Density and lattice parameter a, crystals of space group P-4m2 that contain antimony

Density and lattice parameter a of 16 crystals of space group P-4m2 that contain antimony, from PBE calculations in SIESTA 5.4.2. Mean atomic mass follows from the formula, not from the calculations.

| crystal | density (g/cm³) | a (Å) | mean atomic mass (u) |
|---|---|---|---|
| ScSbO4 | 5.612 | 3.584 | 38.5 |
| Li4Cu2GeSb | 4.900 | 4.347 | 43.7 |
| Al2SbP | 3.360 | 4.159 | 51.7 |
| Al2SbAs | 3.834 | 4.249 | 62.7 |
| BiSbO4 | 8.014 | 3.771 | 65.8 |
| AlBSb2 | 4.814 | 4.042 | 70.3 |
| Li4Ag2BiSb | 6.214 | 4.768 | 71.8 |
| AlSbAs2 | 4.295 | 4.209 | 74.6 |
| Ga2SbAs | 5.098 | 4.263 | 84.0 |
| GaAlSb2 | 4.629 | 4.425 | 85.1 |
| Al2GaInSb4 | 4.705 | 4.487 | 90.7 |
| Al2GaTlSb4 | 5.188 | 4.506 | 101.9 |
| Al2GaBiSb4 | 5.029 | 4.501 | 102.5 |
| In2SbAs | 5.294 | 4.548 | 106.6 |
| La2ZnNiSb4 | 7.261 | 4.379 | 111.1 |
| BaSrBi3Sb3 | 7.845 | 5.010 | 152.1 |

Of all entries, BaSrBi3Sb3 has the largest lattice parameter a and ScSbO4 the smallest lattice parameter a, with 5.010 Å and 3.584 Å. On the whole, the larger the lattice parameter a, the higher the mean atomic mass.

For Li4Ag2BiSb the lattice parameter a is larger than for La2ZnNiSb4 (4.768 Å, 4.379 Å), but the mean atomic mass is lower (71.8 u, 111.1 u). Similar lattice parameter a, different mean atomic mass: Li4Cu2GeSb has 4.347 Å and 43.7 u, La2ZnNiSb4 has 4.379 Å and 111.1 u. With one element replaced down its group (Al2SbAs 4.249 Å, Ga2SbAs 4.263 Å, In2SbAs 4.548 Å), lattice parameter a goes up at each step.